Lattice parameter c, minimum direct gap and volume per atom across crystals of space group Cmc2_1 that contain sulfur

We look at 6 crystals of space group Cmc2_1 that contain sulfur. Their lattice parameter c, minimum direct gap and volume per atom were calculated with PBE. The code was GPAW.

```
crystal  c (Å)  minimum direct gap (eV)  volume per atom (Å³)
K3SbS4    7.81                      2.1                30.592
Li2S3     7.36                      1.9                19.390
Cs2S3     8.38                      1.4                36.771
K2S3      7.54                      1.3                28.214
Na2S3     6.90                      1.3                21.913
Ag2GeS3   6.54                      0.5                22.995
```

Sort the crystals by lattice parameter c. The volume per atom then mostly rises along the list. So a larger lattice parameter c tends to go with a larger volume per atom. The tendency does not hold for Li2S3 and Ag2GeS3. The lattice parameter c is 7.36 Å for Li2S3 and 6.54 Å for Ag2GeS3. The volume per atom is 19.390 Å³ for Li2S3 and 22.995 Å³ for Ag2GeS3, so smaller for Li2S3.

Keep in mind that PBE usually overestimates volumes a little. The densities are therefore a little low.